We calculated the density of states near the Fermi level and Poisson's ratio of 12 crystals that contain niobium with LDA in Quantum ESPRESSO, and the table summarizes the results.

```
crystal,DOS within 0.2 eV of the Fermi level (states/eV per atom),Poisson's ratio
NbIr3 (Cu3Au type),0.4,0.2392
ZrNbO4 (P-4m2),0.6,0.3294
NbC (rock salt),0.4,0.2299
NbMo (CsCl type),0.6,0.3325
NbN (WC type),0.1,0.2273
NbAs (WC type),0.2,0.2487
Ba2TiNbO6 (Fm-3m),0.2,0.2556
NbH2 (fluorite),0.3,0.3165
NbC (WC type),0.8,0.3369
NbP (WC type),0.3,0.2525
BaNbO3 (cubic perovskite),0.2,0.2775
NbRuSi (half-Heusler),1.2,0.3731
```

The density of states near the Fermi level and the Poisson's ratio tend to go together in this table: a higher density of states near the Fermi level usually comes with a higher Poisson's ratio. Compare NbC (rock salt) with BaNbO3. Although NbC (rock salt) has the higher density of states near the Fermi level (0.4 states/eV per atom versus 0.2 states/eV per atom), its Poisson's ratio of 0.2299 is lower than the 0.2775 of BaNbO3.